## Calculated lattice parameter a and Fermi velocity of crystals of space group Pmmm that contain germanium

The table holds calculated lattice parameter a and Fermi velocity for 11 crystals of space group Pmmm that contain germanium. The method was PBE, and the program was VASP. The mean atomic mass does not come from the calculations. It is found from the formula alone.

```
crystal	a (Å)	mean Fermi velocity (×10⁵ m/s)	mean atomic mass (u)
Ta2ZnGe	2.858	5.10	124.98
W2SiGe	3.240	6.26	117.10
HfWSiGe	3.429	5.41	115.76
Hf2SiGe	3.787	4.80	114.42
ZrTaGe2	3.801	5.77	104.36
TiTaGe2	3.401	3.84	93.52
HfTiSiGe	3.809	3.83	81.77
Zr2SiGe	3.821	3.96	70.79
NbVSiGe	3.454	4.86	61.14
TiVGe2	3.548	3.60	61.02
TiNbSiGe	3.637	4.62	60.37
```

- Of all the crystals, W2SiGe has the highest Fermi velocity. It is 6.26 ×10⁵ m/s. At the other end stands TiVGe2, with 3.60 ×10⁵ m/s.
- As a rule, the mean atomic mass is higher in the crystals whose Fermi velocity is higher. The rule is not strict.
- NbVSiGe has a higher Fermi velocity than TiTaGe2 (4.86 ×10⁵ m/s against 3.84 ×10⁵ m/s). Yet its mean atomic mass is lower: 61.14 u against 93.52 u.
- On average, the Fermi velocity is 3.97 ×10⁵ m/s for the crystals that contain titanium, of which there are 4. It is 5.17 ×10⁵ m/s for the rest.

A calculation like this does not show that a crystal can be made. Some of these crystals exist only on paper.